**Survey of crystals that contain tin: effective hole mass and effective electron mass**

Calculations with r2SCAN in VASP give the effective hole mass and effective electron mass of the 9 crystals that contain tin listed below. Before these calculations, all structures were relaxed with a different method, PBEsol. The column of mean atomic masses is derived from the formulas rather than computed.

```
crystal	hole mass (mₑ)	mean atomic mass (u)	electron mass (mₑ)
SnSiO4 (C2)	2.14	35.1	0.6
ZrSi2SnO8 (Immm)	1.56	32.8	0.4
SiGeSn2O8 (Pm)	1.55	38.8	0.3
SiSn3O8 (C2/m)	1.50	42.7	0.3
Si2GeSnO8 (Pm)	1.41	31.3	0.4
Y3Sn6N11 (P4bm)	1.39	56.7	0.2
SiGeSn2O8 (Immm)	1.37	38.8	0.3
Sr3ZrSn2O9 (Cmmm)	1.15	49.0	0.3
WSnS5 (C2)	0.29	66.1	0.3
```

There is a tendency for the mean atomic mass to be lower in crystals whose effective hole mass is larger. The tendency does not hold for SnSiO4 and Si2GeSnO8. The effective hole mass of SnSiO4 is larger (2.14 mₑ against 1.41 mₑ), but its mean atomic mass is higher (35.1 u against 31.3 u).